# Calculated refractive index, minimum direct gap and mean nearest-neighbour distance of crystals that contain scandium

This page collects calculated refractive index, minimum direct gap and mean nearest-neighbour distance for 18 crystals that contain scandium. The calculations were carried out in VASP 6.6.1 at the PBEsol level.

```
crystal              long-wavelength refractive index  minimum direct gap (eV)  mean nearest-neighbour distance (Å)
LaScO3 (P-6m2)                                  2.002                     1.92                                2.210
ScGaN2 (R3m)                                    2.591                     2.30                                1.988
Sc2AlInN4 (P-4m2)                               2.549                     1.77                                2.039
ScAlBi2O6 (R-3)                                 2.554                     2.62                                2.034
ScAs (zinc blende)                              2.967                     1.48                                2.619
ScInN2 (Pmc2_1)                                 2.586                     2.20                                2.107
KScO2 (I4_1/amd)                                2.083                     2.58                                2.121
ScGaIn2O6 (R3)                                  2.183                     2.55                                2.043
ScAlB2N4 (Pm)                                   2.482                     2.38                                1.653
Sc2TaNbO8 (Immm)                                2.364                     2.29                                1.992
ScTaO4 (P2_1)                                   2.371                     3.16                                2.013
YScInN3 (Imm2)                                  3.089                     1.45                                2.286
ScF3 (R-3c)                                     1.503                     6.23                                2.013
Sc3AlN4 (P-43m)                                 2.528                     2.45                                1.997
CaSc2TiO6 (Imm2)                                2.175                     2.87                                1.961
Lu2YScO6 (R3)                                   2.050                     4.13                                2.142
ScZn2PN4 (I-4)                                  2.482                     3.11                                1.808
Sc3AgAs2Se2 (P-4m2)                             2.874                     1.35                                2.588
```

Among the listed crystals, the refractive index is highest for YScInN3, at 3.089, and lowest for ScF3, at 1.503. In general, the refractive index is lower where the minimum direct gap is larger. This does not hold for every pair. ScAlBi2O6 has a larger minimum direct gap than LaScO3 (2.62 eV against 1.92 eV), but a higher refractive index (2.554 against 2.002). Likewise, ScTaO4 is found to have a larger minimum direct gap than KScO2 (3.16 eV and 2.58 eV, respectively), yet a refractive index that is higher (2.371 and 2.083). Averaged over the 8 crystals that contain oxygen, the refractive index is 2.223. For the remaining crystals, the average is 2.565.